The table lists maximum gap near the Fermi level and maximum atomic spin moment for 10 point defects in crystals that contain oxygen, calculated with BEEF-vdW in VASP. The crystal structures were relaxed beforehand with HSE06.

| crystal | crystal structure | defect | max. gap near the Fermi level (eV) | max. spin moment of an atom (μB) |
|---|---|---|---|---|
| AlWO4 | C2/m | Br-doped, cell of 36 atoms | 0.76 | 0.28 |
| SrZrO3 | Pnma | 4.17% P | 1.57 | 0.33 |
| Sr2Hf3O8 | C2/m | P-doped, cell of 26 atoms | 2.00 | 0.34 |
| CaGe2O5 | Pbam | P-doped, cell of 32 atoms | 0.70 | 0.36 |
| Li2O | Pnma | As-doped, cell of 48 atoms | 3.64 | 0.32 |
| Y2O3 | Ia-3 | H-doped, cell of 40 atoms | 3.36 | 0.14 |
| LiLa2FeO6 | R-3 | 16.7% S | 0.48 | 2.38 |
| SnO2 | P4_2/mnm | Ru-doped, cell of 24 atoms | 0.55 | 1.44 |
| Si2N2O | Cmc2_1 | far pair of Nb dopants, cell of 40 atoms | 2.41 | 0.73 |
| HfO2 | Pca2_1 | 12.5% H | 2.76 | 0.20 |

Maximum gap near the Fermi level ranges from 0.48 eV for LiLa2FeO6 with 16.7% S to 3.64 eV for As-doped Li2O. A smaller maximum gap near the Fermi level is mostly found in crystals whose maximum atomic spin moment is larger. Si2N2O (far pair of Nb dopants) does not fit this trend. Its maximum atomic spin moment is larger than that of Br-doped AlWO4 (0.73 μB against 0.28 μB), yet its maximum gap near the Fermi level is larger (2.41 eV against 0.76 eV).